**Point defects in crystals that contain cobalt: density of states near the Fermi level and maximum atomic spin moment**

Here are calculated density of states near the Fermi level and maximum atomic spin moment for 9 point defects in crystals that contain cobalt. The calculations were done with revPBE in SIESTA. The crystal structures were relaxed with PBEsol before these calculations.

```
crystal	crystal structure	defect	DOS within 0.4 eV of the Fermi level (states/eV per atom)	max. spin moment of an atom (μB)
Fe3CoNi4Pd4	Pmm2	16.7% Mn	0.79	3.27
CoO	R-3m	Cr-doped, cell of 28 atoms	0.81	2.67
FeCoNi	I4mm	Pt-doped, cell of 27 atoms	1.00	2.61
Co	Fd-3m	Ag-doped, cell of 24 atoms	1.15	1.77
TaCo2	P6_3/mmc	12.5% Fe	1.31	1.31
Cd2Co3Ni3N2	Pmmm	25% O	0.82	1.15
TiNbCo4	F-43m	Sn-doped, cell of 24 atoms	1.39	0.52
Co3Sn2S2	R-3m	S-on-Co antisite, cell of 28 atoms	0.51	0.51
Al2CoAg	P4/mmm	Al-on-Co antisite, −2.4% biaxial strain in the (001) plane, cell of 32 atoms	0.38	0.33
```

I looked for a link between density of states near the Fermi level and maximum atomic spin moment here and did not find a clear one. Density of states near the Fermi level ranges from 0.38 states/eV per atom for the Al-on-Co antisite in Al2CoAg up to 1.39 states/eV per atom for Sn-doped TiNbCo4. With almost equal densities of states near the Fermi level, 0.81 states/eV per atom for Cr-doped CoO and 0.82 states/eV per atom for Cd2Co3Ni3N2 with 25% O, the two still differ clearly in maximum atomic spin moment: 2.67 μB against 1.15 μB.